Calculated Young's modulus and formation energy of crystals that contain zinc

Calculations with SevenNet-l3i5 in SevenNet give the Young's modulus and formation energy for each of the 13 crystals that contain zinc in the table.

```
crystal       structure  Young's modulus (GPa)  formation energy (eV/atom)
MgZnAl4O8         F-43m                 242.61                       -2.81
ZnSnO3              R32                 131.60                       -1.50
MgZn2CdO4            P1                  91.72                       -1.61
ZnCu3O4            Pmm2                  86.50                       -0.65
Zn3CdO4              Cm                  86.24                       -1.31
Zn3CdSO3             Pm                  71.48                       -1.10
CaZn3O4            P3m1                  65.55                       -1.73
MgZn3Se4           P3m1                  48.84                       -0.84
Zn2Hg2Se3S           Pm                  44.06                       -0.43
ZnCd5Se5S            Pm                  41.14                       -0.63
ZnAg2GeSe2S2       Fmm2                  39.74                       -0.33
Zn2PCl            P-6m2                  36.66                       -0.23
ZnHgPb6Te8         P2/m                  32.35                       -0.33
```

- There is a general trend in the table. When the formation energy is higher, the Young's modulus is in most cases lower.
- Not every pair follows the tendency. ZnCu3O4 has the higher formation energy (-0.65 eV/atom, compared with -1.73 eV/atom for CaZn3O4), yet its Young's modulus is higher (86.50 GPa, compared with 65.55 GPa).
- Among the crystals, 7 contain oxygen. Their mean Young's modulus is 110.81 GPa, while the other crystals have a mean of 40.47 GPa.

These results do not tell us whether each crystal can actually be made. Some of them are known only from calculations.